# Density, formation energy and Fermi velocity for crystals that contain niobium

Set: 12 crystals that contain niobium. Quantities: density, formation energy and Fermi velocity. Source: revPBE calculations in GPAW 26.7.0. The mean atomic mass was not computed in these runs. It is set by the composition.

| crystal | density (g/cm³) | formation energy (eV/atom) | mean atomic mass (u) | mean Fermi velocity (×10⁵ m/s) |
|---|---|---|---|---|
| NbVC2 (P-6m2) | 6.79 | -0.40 | 42.0 | 3.92 |
| TiNbC (P3m1) | 6.15 | -0.59 | 50.9 | 2.46 |
| NbNiSi (half-Heusler) | 6.47 | -0.38 | 59.9 | 3.01 |
| NbP (rock salt) | 6.25 | -0.62 | 61.9 | 6.59 |
| NbP (WC type) | 6.36 | -1.01 | 61.9 | 3.06 |
| NbP (zinc blende) | 4.68 | -0.09 | 61.9 | 2.91 |
| TaNbC2 (P4/mmm) | 10.91 | -0.64 | 74.5 | 8.49 |
| NbCu (CsCl type) | 8.36 | 0.19 | 78.2 | 3.88 |
| NbMo2 (P-3m1) | 9.51 | -0.09 | 94.9 | 7.21 |
| TaNb3 (Fm-3m) | 10.40 | 0.00 | 114.9 | 5.15 |
| Ta2Nb (P-3m1) | 13.64 | 0.00 | 151.6 | 3.73 |
| NbW2 (P-3m1) | 15.20 | -0.06 | 153.5 | 7.71 |

In most cases, where the Fermi velocity is higher, the density is higher. NbP (rock salt) goes against this. Its Fermi velocity is higher than that of Ta2Nb (6.59 ×10⁵ m/s against 3.73 ×10⁵ m/s). Yet its density is lower (6.25 g/cm³ against 13.64 g/cm³). The Fermi velocity is highest for TaNbC2 and lowest for TiNbC. The two values are 8.49 ×10⁵ m/s and 2.46 ×10⁵ m/s.